**Change in volume per atom, substitution energy and distance to the site's neighbours across bismuth-doped crystals**

For 13 bismuth-doped crystals, the change in volume per atom, substitution energy and distance to the site's neighbours given below were calculated at the PBEsol level using the unnamed plane-wave code.

```
crystal      crystal structure                      defect  change in volume (%)  substitution energy (eV)  mean distance to neighbours (Å)
La3SnO3                   C2/m  Bi-doped, cell of 28 atoms                   0.1                      -0.7                             3.82
Sn3PbTe4                  Cmmm  Bi-doped, cell of 32 atoms                   0.5                       0.7                             3.14
InAgSe2                   R-3m  Bi-doped, cell of 52 atoms                   1.1                       1.3                             2.95
TiSi2                     Fddd  Bi-doped, cell of 36 atoms                   4.0                       5.8                             2.90
CdSe               zinc blende  Bi-doped, cell of 32 atoms                   2.7                       2.0                             2.83
CdHgTeS                    R3m  Bi-doped, cell of 28 atoms                   0.3                       1.6                             2.80
ZnCuAgSnSe4                I-4  Bi-doped, cell of 32 atoms                   1.1                       0.9                             2.76
Ga4SnSb2Se               I-42m  Bi-doped, cell of 40 atoms                   0.5                       0.4                             2.71
MnHg2S3                  I-4m2  Bi-doped, cell of 24 atoms                   2.4                       0.8                             2.71
Ga5As3P2                   R3m  Bi-doped, cell of 40 atoms                   1.8                       1.4                             2.61
ZrHfTi2N4                 C2/m  Bi-doped, cell of 32 atoms                   4.5                       8.2                             2.34
HfTi3N4                   Cmmm  Bi-doped, cell of 32 atoms                   4.4                       8.5                             2.33
Cd2SiGeO6                   R3  Bi-doped, cell of 40 atoms                   5.0                       6.3                             2.20
```

In general, the distance to the site's neighbours is smaller where the change in volume per atom is larger, although the trend is not strict. The tendency does not hold for Bi-doped TiSi2 and Bi-doped Ga4SnSb2Se. Although Bi-doped TiSi2 has a larger change in volume per atom (4.0 %, against 0.5 % for Bi-doped Ga4SnSb2Se), its distance to the site's neighbours of 2.90 Å is larger than the 2.71 Å of Bi-doped Ga4SnSb2Se.

The defects considered are neutral. Their energies are given for exchange of atoms with the pure elements.